### Table of density, effective electron mass, band gap and mean nearest-neighbour distance: crystals that contain strontium

I computed the density, effective electron mass, band gap and mean nearest-neighbour distance for 20 crystals that contain strontium with r2SCAN, using VASP, and collect the results in the following table.

```
crystal              density (g/cm³)  electron mass (mₑ)  band gap (eV)  mean nearest-neighbour distance (Å)
BaSrZrHfO6 (C2/c)                6.9               0.579            4.1                                 2.21
SrO (CsCl type)                  5.7               0.509            3.2                                 2.69
SrIn2Se4 (Cccm)                  5.0               0.231            2.2                                 2.68
SrCaO2 (R-3m)                    4.3               0.537            3.9                                 2.47
SrTiAl2O6 (R32)                  4.7               1.511            2.1                                 1.91
SrCaPt2O6 (P-6m2)                7.4               0.885            1.9                                 2.16
Sr6ZrO8 (Fm-3m)                  4.7               0.528            4.3                                 2.35
NaSrP (P4/nmm)                   2.4               0.166            0.7                                 2.81
Sr2ZrHfO6 (C2/m)                 6.5               0.618            4.3                                 2.16
BaSrZrSnO6 (I-4)                 6.3               0.508            4.8                                 2.20
BaSrO4 (Pmmn)                    5.2               0.587            3.0                                 1.88
SrPtS2O (Cmcm)                   6.1               0.601            0.5                                 2.39
SrTi3Pb2O9 (Amm2)                7.1               0.806            2.4                                 2.02
SrTiPb2O6 (P4mm)                 7.6               0.291            1.0                                 2.10
Sr2CaMgC4O12 (Pm)                3.4               1.829            5.2                                 1.51
Sr3Zr2HfO9 (Cmmm)                6.0               0.514            4.0                                 2.23
BaSrHfTiO6 (Pmmm)                6.9               0.708            2.8                                 2.16
Sr2ZrHfO6 (P2_1/c)               6.5               0.688            4.4                                 2.17
BaSrZrSnO6 (F-43m)               6.2               0.460            5.1                                 2.23
BaSr2Zr2SnO9 (Cmmm)              5.9               0.878            4.3                                 2.23
```

The band gap is largest for Sr2CaMgC4O12, with 5.2 eV, and smallest for SrPtS2O, with 0.5 eV. Sorting the crystals by band gap does not bring their mean nearest-neighbour distance into any recognisable order. For Sr2CaMgC4O12 the band gap is 5.2 eV, for BaSrZrSnO6 (F-43m) it is 5.1 eV, nearly the same value. The mean nearest-neighbour distance, in contrast, is 1.51 Å for Sr2CaMgC4O12 and 2.23 Å for BaSrZrSnO6 (F-43m). The mean band gap is 4.4 eV among the 8 crystals that contain zirconium and 2.4 eV among the others.